Given below are minimum optical phonon frequency, mean nearest-neighbour distance and density of 9 crystals of space group I-4, as calculated with PET-OMAD-S using UPET 0.3.1. The mean atomic mass is given by the chemical formula alone and was not calculated.

| crystal | min. optical phonon at Γ (cm⁻¹) | mean nearest-neighbour distance (Å) | mean atomic mass (u) | density (g/cm³) |
|---|---|---|---|---|
| ScPO4 | 38.4 | 1.61 | 23.3 | 1.8 |
| BaMgWMoO8 | -129.6 | 1.90 | 47.5 | 5.8 |
| ScCdSbS4 | 10.2 | 2.48 | 58.2 | 3.7 |
| VBi2SbO8 | 62.0 | 1.91 | 59.9 | 7.6 |
| ZnCuAgSiSe4 | 49.0 | 2.37 | 72.6 | 5.5 |
| MgAu2SnS4 | -36.8 | 2.46 | 83.1 | 6.0 |
| GaIn2SbAs4 | 33.2 | 2.56 | 90.1 | 5.3 |
| AlGaAu2Se4 | -31.4 | 2.46 | 100.8 | 7.0 |
| CdCu2GeTe4 | 44.6 | 2.59 | 102.8 | 6.1 |

Knowing the minimum optical phonon frequency of a crystal here says little about its density. At 62.0 cm⁻¹, the minimum optical phonon frequency of VBi2SbO8 is the highest in the table. The lowest is that of BaMgWMoO8, at -129.6 cm⁻¹.

A negative entry in the frequency table stands for an imaginary frequency, which shows that this form of the structure is not stable.